### Band gap, mean nearest-neighbour distance and density across crystals of space group P-43m

Listed are 9 crystals of space group P-43m with their band gap, mean nearest-neighbour distance and density, as calculated with PBEsol in ABINIT 10.8.3. The mean atomic mass is derived from the formula rather than computed.

```
crystal	band gap (eV)	mean nearest-neighbour distance (Å)	density (g/cm³)	mean atomic mass (u)
Si5C3	0.000	1.985	2.94	22.06
Al4Sb3As	0.748	2.564	4.13	68.52
Mo3SiC4	0.000	1.931	6.26	45.50
Mg4AgAu3Sb4	0.000	2.779	7.90	106.92
In4Sb3As	0.000	2.730	5.66	112.44
Li3VS4	1.883	2.259	1.62	25.00
Zr4CoIr3Sb4	1.254	2.664	10.21	123.96
Zn3CdO4	0.294	2.001	6.09	46.57
Cu3SbTe4	0.000	2.696	7.15	102.85
```

The mean atomic mass and the mean nearest-neighbour distance largely follow each other: a higher mean atomic mass usually comes with a larger mean nearest-neighbour distance. Zr4CoIr3Sb4 departs from this. Its mean atomic mass is higher than that of Mg4AgAu3Sb4 (123.96 u against 106.92 u), yet its mean nearest-neighbour distance is smaller (2.664 Å against 2.779 Å).